Elemental crystals: calculated elastic constant C12, Young's modulus and Fermi velocity

For 6 elemental crystals I calculated the elastic constant C12, Young's modulus and Fermi velocity with vdW-DF-C09, running the calculations in SIESTA. The results are in the table that follows.

| crystal | C12 (GPa) | Young's modulus (GPa) | mean Fermi velocity (×10⁵ m/s) |
|---|---|---|---|
| Rh (fcc) | 209 | 426 | 6.149 |
| Mo (bcc) | 174 | 340 | 8.044 |
| Co (fcc) | 212 | 304 | 3.703 |
| Pd (fcc) | 187 | 147 | 2.899 |
| Ag (fcc) | 104 | 91 | 14.540 |
| Al (fcc) | 61 | 87 | 15.043 |

As a tendency, the Young's modulus and the elastic constant C12 rise together in this table. Rh and Co go against this: with 426 GPa against 304 GPa, Rh has the higher Young's modulus, while its elastic constant C12 (209 GPa) is lower than that of Co (212 GPa).